The table below lists the band gaps of 8 crystals that contain arsenic, calculated with PBE+D3(BJ) in VASP. Structural relaxation preceded the calculations and was done with PBEsol. The mean atomic mass is not a result of the calculations but follows directly from the formula.

| crystal | structure | mean atomic mass (u) | band gap (eV) |
|---|---|---|---|
| Sn4As3 | R-3m | 99.9 | 0.0 |
| Al2BiAs | R3m | 84.5 | 0.0 |
| CuAgAs2S2 | Pmn2_1 | 64.2 | 0.0 |
| AlIn2As3 | Imm2 | 80.2 | 0.4 |
| Al2InSbAs2 | Imm2 | 73.4 | 0.6 |
| SiGeAs2O | Cc | 53.3 | 0.7 |
| Ca3AsN | Pnma | 41.8 | 0.8 |
| Ga4AsP3 | Cm | 55.8 | 1.4 |

Crystals with a larger band gap mostly have a lower mean atomic mass. For AlIn2As3 and CuAgAs2S2, the tendency is reversed. Although AlIn2As3 has the larger band gap (0.4 eV against 0.0 eV), its mean atomic mass of 80.2 u is higher than that of CuAgAs2S2, 64.2 u. As is usual for PBE+D3(BJ), the band gaps here are likely smaller than measured.